The minimum direct gap and formation energy of crystals of space group Cm that contain oxygen

VASP was used with PBEsol to calculate the minimum direct gap and formation energy of 10 crystals of space group Cm that contain oxygen. The table gives the results. Unlike the other columns, the mean atomic mass is fixed by the formula. It was not calculated.

| crystal | minimum direct gap (eV) | mean atomic mass (u) | formation energy (eV/atom) |
|---|---|---|---|
| La4LuYO9 | 3.94 | 64 | −3.52 |
| In2GeSnO7 | 1.74 | 48 | −1.65 |
| Al3InCd2O8 | 1.25 | 39 | −2.17 |
| Y2AlGaO6 | 3.81 | 37 | −2.97 |
| Zr3Hf3N4O6 | 2.94 | 60 | −2.82 |
| CdSnO3 | 0.15 | 56 | −1.41 |
| Sr2ZrHfO6 | 3.87 | 54 | −3.42 |
| Ta2BiPS4O4 | 2.30 | 66 | −1.40 |
| HfSi2Ge4SnO16 | 2.08 | 37 | −2.20 |
| YScTa2O8 | 3.85 | 52 | −3.22 |

The minimum direct gap tends to fall as the formation energy rises. It is mostly smaller where the formation energy is higher. Check Ta2BiPS4O4 and Al3InCd2O8 for yourself. Ta2BiPS4O4 has the higher formation energy (−1.40 eV/atom, against −2.17 eV/atom for Al3InCd2O8), yet its minimum direct gap (2.30 eV) is larger than that of Al3InCd2O8 (1.25 eV).